Calculated density and volume per atom of crystals of two elements

We calculated the density and volume per atom of 19 crystals of two elements. The method was PET-OMat-S, and the program was UPET. The results are in the table. No calculation was needed for the mean atomic mass. The formula fixed it.

```
crystal             density (g/cm³)  volume per atom (Å³)  mean atomic mass (u)
Al5Cu (Pmmn)                   3.49                  15.7                 33.08
AlCd2 (I4/mmm)                 6.58                  21.2                 83.93
Al6Se7 (P2_1/m)                4.21                  21.7                 54.98
TiV2 (cubic Laves)             5.53                  15.0                 49.92
Si11Ge (Cm)                    2.56                  20.6                 31.80
HfS (WC type)                 10.20                  17.1                105.28
ZnRe (CsCl type)              14.78                  14.1                125.80
MgBr2 (P6_3/mmc)               3.15                  32.3                 61.37
W7Mo (P-4m2)                  17.53                  16.4                172.85
BaBi2 (Cmcm)                   7.98                  38.5                185.10
Mn3Ga (Pm-3n)                  8.38                  11.6                 58.63
ZnF2 (rutile)                  4.68                  12.2                 34.46
NiCu3 (P4/mmm)                 9.02                  11.5                 62.33
CO2 (P4_12_12)                 3.12                   7.8                 14.67
SbAs3 (R-3m)                   5.76                  25.0                 86.63
SnSe2 (Fd-3m)                  5.51                  27.8                 92.22
Fe2Co3 (I4/mmm)                8.42                  11.4                 57.70
InSb (Cmcm)                    6.68                  29.4                118.29
CdCl2 (Pnnm)                   3.88                  26.1                 61.10
```

A higher mean atomic mass generally went with a higher density. This was a tendency, not a strict rule. Compare SnSe2 with Fe2Co3. The mean atomic mass of SnSe2 was 92.22 u, that of Fe2Co3 was 57.70 u. The density came to 5.51 g/cm³ and 8.42 g/cm³. So the density of SnSe2 was lower, against the tendency. SnSe2 was less dense than Fe2Co3. This held even though its atoms were heavier. They occupied more space: 27.8 Å³ per atom compared with 11.4 Å³. With density equal to mean atomic mass over volume per atom, that was enough. The highest density belonged to W7Mo. It came to 17.53 g/cm³. The lowest belonged to Si11Ge, at 2.56 g/cm³.